Results for films that contain titanium: ionisation energy, electron affinity and band gap

Calculations with PBEsol in GPAW 26.7.0 with local orbitals gave the ionisation energy, electron affinity and band gap shown below for 6 films that contain titanium. The geometries used here come from an earlier relaxation with PBE.

| crystal | crystal structure | film | ionisation energy (eV) | electron affinity (eV) | band gap (eV) |
|---|---|---|---|---|---|
| Zr3Ti3Se4O8(001) | – | 8 Å, Se at the surface | 6.18 | 5.3 | 0.9 |
| Rb2TiCl6(111) | Fm-3m | 17.7 Å | 6.57 | 4.4 | 2.1 |
| TiO2(100) | C2/m | 11.7 Å | 7.58 | 4.9 | 2.7 |
| Zr3Ti3S4O8(001) | – | 8 Å, S at the surface | 6.84 | 5.5 | 1.3 |
| ZrTiO4(001) | – | 8 Å, O at the surface | 6.24 | 4.0 | 2.3 |
| HfTiO4(010) | P2_1/m | 5.5 Å | 7.39 | 3.9 | 3.5 |

The extremes of band gap are 3.5 eV for HfTiO4(010) and 0.9 eV for Zr3Ti3Se4O8(001). As a rule, the electron affinity is smaller for the crystals whose band gap is larger. Compare TiO2(100) and Rb2TiCl6(111). The band gap is 2.7 eV for TiO2(100) and 2.1 eV for Rb2TiCl6(111), and the electron affinity is 4.9 eV for TiO2(100) and 4.4 eV for Rb2TiCl6(111). The crystal with the larger band gap thus has the larger electron affinity, against the tendency. Averaged over the 3 crystals that contain zirconium, the band gap is 1.5 eV. Over the remaining crystals it is 2.8 eV.